**Volume per atom and density for a set of crystals of two elements**

Calculations with PBE in VASP give the volume per atom and density of the 12 crystals of two elements listed here. The mean atomic mass follows from the formula alone and does not come from the calculations.

| crystal | volume per atom (Å³) | density (g/cm³) | mean atomic mass (u) |
|---|---|---|---|
| HfPb2 (CdI2 type) | 27.52 | 11.93 | 198 |
| ReBi (CsCl type) | 19.58 | 16.76 | 198 |
| GaSn (rock salt) | 24.45 | 6.40 | 94 |
| Be3Te4 (P-6m2) | 39.05 | 3.27 | 77 |
| Zr4H (Pm-3m) | 18.84 | 6.45 | 73 |
| SiGe7 (P-4m2) | 23.48 | 4.74 | 67 |
| Zn2Cu (I4/mmm) | 13.58 | 7.92 | 65 |
| MnCu2 (P-3m1) | 11.58 | 8.70 | 61 |
| Ca2Se (F-43m) | 34.99 | 2.52 | 53 |
| GaH (I-43d) | 12.39 | 4.74 | 35 |
| Be2Se (Pnnm) | 15.67 | 3.43 | 32 |
| B3C2 (I4/mmm) | 8.77 | 2.14 | 11 |

The highest density in the table belongs to ReBi (16.76 g/cm³), the lowest to B3C2 (2.14 g/cm³). The mean atomic mass generally follows the density. A higher density usually comes with a higher mean atomic mass, though not in every case.

MnCu2 and Be3Te4 go against this tendency. The density of MnCu2 is higher (8.70 g/cm³ against 3.27 g/cm³), while its mean atomic mass is lower: 61 u against 77 u. Although its atoms are heavier, Be3Te4 is the less dense of the two because they take up more room, with a volume per atom of 39.05 Å³ against 11.58 Å³ for MnCu2. Density is the mean atomic mass divided by the volume per atom, so the extra volume accounts for the result.